Calculated band gap and effective electron mass of crystals of three elements

I calculated the band gap and effective electron mass of 7 crystals of three elements with PBEsol, using Elk, and collected the results in the table below. Before these calculations, the crystal structures were relaxed with r2SCAN. Band gaps calculated with PBEsol are usually smaller than measured ones.

| crystal | structure | band gap (eV) | electron mass (mₑ) |
|---|---|---|---|
| HfIrSb | half-Heusler | 0.9 | 0.183 |
| NaAgCl2 | P-3m1 | 1.5 | 0.396 |
| ScPdP | half-Heusler | 0.6 | 0.583 |
| CsBaH3 | cubic perovskite | 2.0 | 0.493 |
| TaRuP | half-Heusler | 0.5 | 0.291 |
| TiCoSb | half-Heusler | 1.1 | 2.110 |
| CsCaH3 | cubic perovskite | 2.9 | 0.453 |

I find the largest effective electron mass for TiCoSb (2.110 mₑ) and the smallest effective electron mass for HfIrSb (0.183 mₑ). Knowing the band gap of a crystal in this table tells little about its effective electron mass.